## Table: density and lattice parameter c for crystals of space group P-6m2 that contain arsenic

For 8 crystals of space group P-6m2 that contain arsenic, the density and lattice parameter c were computed with LDA in Quantum ESPRESSO. The table shows them.

| crystal | density (g/cm³) | c (Å) |
|---|---|---|
| CaCdAsBr | 4.478 | 5.953 |
| B2AsN | 3.583 | 6.457 |
| AlBAs2 | 3.696 | 6.888 |
| CaCdAsCl | 4.100 | 5.888 |
| BAs | 4.021 | 7.281 |
| Mg2Cu2AsP | 5.013 | 6.967 |
| CaCdAsI | 4.607 | 6.054 |
| GaBAsN | 4.556 | 6.704 |

For this set, the density and the lattice parameter c appear unrelated. Down one group, with the rest of the formula fixed, the lattice parameter c rises at each step: CaCdAsCl 5.888 Å, CaCdAsBr 5.953 Å, CaCdAsI 6.054 Å. The lattice parameter c is largest for BAs (7.281 Å) and smallest for CaCdAsCl (5.888 Å). The 3 crystals that contain calcium have a mean lattice parameter c of 5.965 Å. For the others the mean is 6.859 Å. Calculations of this kind do not show whether all of these crystals can be made, and some of them exist only on paper.